Calculated maximum atomic spin moment and density of states near the Fermi level for films that contain platinum

The numbers below are calculated, not measured. They give maximum atomic spin moment and density of states near the Fermi level for 9 films that contain platinum, from LDA runs in FLEUR MaX-R8.1. The structures were relaxed with PBE before these calculations.

```
crystal,crystal structure,film,max. spin moment of an atom (μB),DOS within 0.2 eV of the Fermi level (states/eV per atom)
Fe3Pt(111),Cu3Au type,8.6 Å,2.772,1.32
Co2Pt5Mo3(100),–,"11 Å, Co at the surface",1.705,1.13
TiCo2Pt(110),–,"8 Å, Pt at the surface",1.399,1.43
Ni2PdPt(110),Pmmm,6.5 Å,0.863,1.92
Ni2Pt3(001),–,"10 Å, Ni at the surface",0.837,1.88
NiPt(100),–,"9 Å, Pt at the surface",0.807,1.83
Ni3CuPt2(110),–,"12 Å, Cu at the surface",0.702,1.66
Ni2CuPt(100),–,"9 Å, Cu at the surface",0.652,1.52
Ni2PtRu(100),–,"9 Å, Ru at the surface",0.640,1.96
```

If you sort by density of states near the Fermi level, the maximum atomic spin moment mostly drops as you go. A higher density of states near the Fermi level tends to mean a smaller maximum atomic spin moment. The trend breaks for Ni2PdPt(110) and Ni2CuPt(100). Their densities of states near the Fermi level are 1.92 states/eV per atom and 1.52 states/eV per atom, their maximum atomic spin moments 0.863 μB and 0.652 μB. So Ni2PdPt(110) has the higher density of states near the Fermi level but a larger maximum atomic spin moment. Ni2PtRu(100) has the highest density of states near the Fermi level, at 1.96 states/eV per atom. Co2Pt5Mo3(100) has the lowest, at 1.13 states/eV per atom.